This table holds densities of states near the Fermi level for 7 crystals of space group R-3m. The values come from PBEsol calculations in SIESTA. Unlike the other columns, the mean atomic mass follows directly from the formula.

```
crystal     mean atomic mass (u)  DOS within 0.2 eV of the Fermi level (states/eV per atom)
CoPtO2                      71.5                                                      0.182
Ni3Au                       93.3                                                      1.505
TiWC2                       63.9                                                      0.307
ZrWC2                       74.8                                                      0.283
Li4InAuSn2                  72.1                                                      0.291
HfWC2                       96.6                                                      0.275
FeCoSi4                     37.9                                                      0.582
```

The mean atomic mass does not follow the density of states near the Fermi level in any clear way here. Ni3Au has the highest density of states near the Fermi level in the table (1.505 states/eV per atom), and CoPtO2 has the lowest (0.182 states/eV per atom).